Table of minimum optical phonon frequency, elastic constant C44 and shear modulus for crystals of four elements

The table lists the minimum optical phonon frequency, elastic constant C44 and shear modulus of 18 crystals of four elements. All values were calculated with MACE-MPA-0 in MACE 0.3.16.

| crystal | min. optical phonon at Γ (cm⁻¹) | C44 (GPa) | shear modulus (GPa) |
|---|---|---|---|
| CaLaTa2O6 (Fm-3m) | −173 | 19.40 | 45.77 |
| SrTi2SnO6 (Fm-3m) | −166 | 97.05 | 96.63 |
| In2CdSnO6 (P-6m2) | −152 | 34.32 | 16.81 |
| Sr2SbPO6 (Fm-3m) | −125 | 27.19 | 34.31 |
| Li2Ta2PbO7 (I4/mmm) | −66 | 76.27 | 69.26 |
| MgAg2SiSe4 (I-4) | 19 | 15.44 | 12.92 |
| Mn2Pt3Ir3B2 (P4mm) | 41 | 17.10 | 49.83 |
| Ni3PtRu3Ge4 (P3m1) | 49 | 38.10 | 43.52 |
| AlGa2As2N (P3m1) | 58 | 33.90 | 33.15 |
| YbLaAl2O6 (P-3m1) | 65 | 63.99 | 39.67 |
| Y4MgP4O (P-43m) | 66 | 68.35 | 31.44 |
| MgCu2SiO4 (P-3m1) | 78 | 38.01 | 51.91 |
| Nb4MoC2N3 (P-6m2) | 80 | 99.16 | 141.35 |
| La2CoNiS6 (R-3) | 81 | 22.08 | 21.19 |
| Ba2VSbO6 (P4/mmm) | 83 | 80.28 | 72.50 |
| CsGaRe2O6 (P4/mmm) | 84 | 46.49 | 57.97 |
| La2CdSiO6 (R-3) | 93 | 29.99 | 39.15 |
| TaRuWMo (F-43m) | 125 | 96.05 | 94.54 |

The lowest shear modulus belongs to MgAg2SiSe4 (12.92 GPa). The highest belongs to Nb4MoC2N3 (141.35 GPa). Crystals with a higher shear modulus mostly have a higher elastic constant C44 as well. Mn2Pt3Ir3B2 and Y4MgP4O break the pattern. The shear modulus is 49.83 GPa for Mn2Pt3Ir3B2 and 31.44 GPa for Y4MgP4O. The elastic constant C44 is 17.10 GPa for Mn2Pt3Ir3B2 and 68.35 GPa for Y4MgP4O, so that of Mn2Pt3Ir3B2 is lower. Compare YbLaAl2O6 and La2CdSiO6. Their shear modulus is almost equal, at 39.67 GPa and 39.15 GPa. Their elastic constant C44 differs, at 63.99 GPa and 29.99 GPa.

Imaginary phonon frequencies appear in the table with a minus sign. Their presence means this form of the structure is not stable. Calculations of this kind cannot tell whether each crystal can be made. Some of them are known only on paper.